### Aluminium-doped crystals: change in volume per atom and distance to the site's neighbours

The table lists the change in volume per atom and distance to the site's neighbours of 14 aluminium-doped crystals. All values were calculated with GFN1-xTB in tblite.

```
crystal,crystal structure,defect,change in volume (%),mean distance to neighbours (Å)
SiGe,Cm,"Al-doped, cell of 32 atoms",0.643,2.5146
RuO2,P4_2/mnm,"Al-doped, cell of 24 atoms",-0.828,1.9277
Ga5SbAs4,R3m,"Al-doped, cell of 30 atoms",-0.712,2.4450
SiGe3,R-3m,"Al-doped, cell of 32 atoms",0.869,2.4970
Si5Sn3,R3m,"Al-doped, cell of 32 atoms",-1.222,2.4859
Ti,hcp,"Al-doped, cell of 36 atoms",-1.384,2.9346
Si3Ge,Amm2,"Al-doped, +0.75% biaxial strain in the (11-20) plane, cell of 32 atoms",0.308,2.4448
Ge7Sn,P3m1,"Al-doped, cell of 32 atoms",-1.409,2.4707
MoSeS,P-6m2,"Al-doped, cell of 24 atoms",0.122,2.4179
Si3Ge11,R3m,"Al-doped, cell of 42 atoms",0.523,2.5116
Ti2CuS4,spinel,"Al-doped, cell of 28 atoms",-0.725,2.2380
GaAs,wurtzite,"Al-doped, cell of 48 atoms",-0.495,2.4315
SiGe5Sn2,I-4,"Al-doped, cell of 32 atoms",0.203,2.4563
SiC,wurtzite,"Al-doped, −0.75% biaxial strain in the (0001) plane, cell of 36 atoms",0.574,2.0413
```

Knowing the change in volume per atom of a crystal in this table does not help predict its distance to the site's neighbours. Of the crystals listed, 7 contain silicon. These have a mean change in volume per atom of 0.271 %, compared with -0.776 % for the remainder.